Films with (001) faces: surface energy and mean nearest-neighbour distance

The following table gives the calculated surface energy and mean nearest-neighbour distance for each of 11 films with (001) faces. All values were obtained with PET-MAD-S 1.6 in UPET 0.3.1.

\begin{tabular}{lrrrr}
\hline
crystal & crystal structure & film & surface energy (J/m²) & mean nearest-neighbour distance (Å) \\
\hline
PdPtTe4(001) & P2\_1/c & 6.6 Å & 0.16 & 2.69 \\
BiSb(001) & P2/m & 12.8 Å & 0.23 & 2.93 \\
PbS(001) & rock salt & 14.7 Å & 0.27 & 2.84 \\
Pb(001) & fcc & 12.3 Å & 0.40 & 3.45 \\
MgSe(001) & rock salt & 8.2 Å & 0.44 & 2.69 \\
MgAl(001) & Fd-3m & 4.2 Å & 0.90 & 2.83 \\
SrPtSi(001) & P2\_13 & 13.1 Å & 1.15 & 2.58 \\
YSc4N5(001) & I4/m & 9.2 Å & 1.27 & 2.20 \\
TiN(001) & rock salt & 12.7 Å & 1.31 & 2.07 \\
ZrN(001) & rock salt & 13.7 Å & 1.41 & 2.25 \\
Nb3CN2(001) & Immm & 4.7 Å & 2.24 & 2.15 \\
\hline
\end{tabular}

The mean nearest-neighbour distance is largest for Pb(001), which reaches 3.45 Å, and smallest for TiN(001), which has 2.07 Å. A general tendency may be observed here: the higher the surface energy, the smaller, as a rule, the mean nearest-neighbour distance. Consider, as a counterexample, Pb(001) and PdPtTe4(001). The surface energy is 0.40 J/m² for Pb(001) and 0.16 J/m² for PdPtTe4(001), whereas the mean nearest-neighbour distance is 3.45 Å and 2.69 Å, so the mean nearest-neighbour distance of Pb(001) is larger despite its higher surface energy.